Below are 9 crystals that contain oxygen. For each one, MACE 0.3.16 calculations at the MACE-MPA-0 level give the volume per atom, Young's modulus and Debye temperature shown.

```
crystal	structure	volume per atom (Å³)	Young's modulus (GPa)	elastic Debye temperature (K)
ScAlO3	R3	10.262	247.3	760.6
HfAl2SnO6	P4/mmm	10.362	284.6	603.7
MnSiCO	Cm	11.902	93.1	431.9
Y2TaNbO8	P1	12.401	182.8	474.9
VIn3O6	R3	12.465	161.3	438.0
GaInCu2O4	P2/m	12.899	123.5	393.5
ZnCd4O5	I4/m	12.908	124.6	351.2
Ca4SnPbO8	P2/m	13.927	142.6	449.1
BaCa3O4	C2/m	16.137	128.7	462.9
```

In general, a higher Young's modulus goes with a higher Debye temperature in this table. Compare VIn3O6 and BaCa3O4: the Young's modulus is 161.3 GPa for VIn3O6 and 128.7 GPa for BaCa3O4, while the Debye temperature is 438.0 K and 462.9 K. So VIn3O6 has the higher Young's modulus but a lower Debye temperature. The Debye temperature is highest for ScAlO3, at 760.6 K, and lowest for ZnCd4O5, at 351.2 K.